**Volume per atom and elastic constant C12 for crystals of space group P-6m2**

The values in the table are not measured but calculated: volume per atom and elastic constant C12 for 8 crystals of space group P-6m2, obtained with SevenNet-0+D3(BJ) in SevenNet 0.13.0.

```
crystal     volume per atom (Å³)  C12 (GPa)
AlGaIn2S6                  20.85       76.7
GaInTe2                    32.44       22.8
Al2GaInO6                  10.99      258.8
MoTeSe                     22.16       77.8
AlGaIn2O6                  11.42      149.1
AlGaIn2Se6                 24.47       68.9
GaInS2                     23.70       34.5
CrMoS4                     16.32      105.6
```

Crystals with a higher elastic constant C12 mostly have a smaller volume per atom. Check MoTeSe and AlGaIn2S6 for yourself. MoTeSe has the higher elastic constant C12 (77.8 GPa, against 76.7 GPa for AlGaIn2S6), yet its volume per atom (22.16 Å³) is larger than that of AlGaIn2S6 (20.85 Å³).